The table below holds 17 sulfur interstitials. Its columns give the maximum shift of a host atom and defect formation energy. The values come from calculations with MACE-MPA-0+D3(BJ) in MACE.

\begin{tabular}{lrrrr}
\hline
crystal & crystal structure & defect & max. shift of a host atom (Å) & defect formation energy (eV) \\
\hline
Al2SeS & P-6m2 & S interstitial, cell of 73 atoms & 0.73 & -1.2 \\
SrMg2CS & P3m1 & S interstitial, cell of 31 atoms & 0.51 & -1.0 \\
Ga2SeS & R3m & S interstitial, cell of 53 atoms & 1.02 & 0.6 \\
TiSnS4 & P3m1 & S interstitial, cell of 25 atoms & 1.07 & 0.6 \\
Cd5Te2SeS2 & R3m & S interstitial, cell of 31 atoms & 1.17 & 0.8 \\
SnSeS & P6\_3mc & S interstitial, +1.6\% biaxial strain in the (0001) plane, cell of 25 atoms & 0.53 & 0.9 \\
ZrHfSe2S2 & P3m1 & S interstitial, cell of 25 atoms & 1.04 & 0.9 \\
CdHgS2 & P3m1 & S interstitial, cell of 37 atoms & 1.06 & 0.9 \\
ZnHgS2 & P3m1 & S interstitial, cell of 37 atoms & 1.11 & 1.0 \\
BiSI & Pnma & S interstitial, cell of 25 atoms & 0.78 & 1.0 \\
WSeS & P-6m2 & S interstitial, cell of 25 atoms & 1.51 & 1.2 \\
Sb4Te3S3 & P-1 & S interstitial, cell of 31 atoms & 0.29 & 1.5 \\
Mo2Se3S & P3m1 & S interstitial, cell of 25 atoms & 1.41 & 1.6 \\
Cu2ZnSnS4 & I-42m & S interstitial, cell of 33 atoms & 0.81 & 1.8 \\
InS & P-6m2 & S interstitial, cell of 33 atoms & 1.15 & 2.5 \\
MoS2 & P6\_3/mmc & S interstitial, +0.75\% biaxial strain in the (0001) plane, cell of 25 atoms & 0.80 & 3.5 \\
HfS2 & CdI2 type & S interstitial, −1\% biaxial strain in the (0001) plane, cell of 28 atoms & 1.05 & 3.9 \\
\hline
\end{tabular}

The largest maximum shift of a host atom in the table is that of the S interstitial in WSeS. The smallest is that of the S interstitial in Sb4Te3S3. In this table, knowing the maximum shift of a host atom of a crystal tells us little about its defect formation energy. The maximum shift of a host atom of the S interstitial in CdHgS2 is 1.06 Å, and that of the S interstitial in HfS2 is 1.05 Å. These are close. The defect formation energy is not: 0.9 eV for the S interstitial in CdHgS2, 3.9 eV for the S interstitial in HfS2.

The defect energies use the pure elements as the source and sink of atoms. The defects themselves are neutral.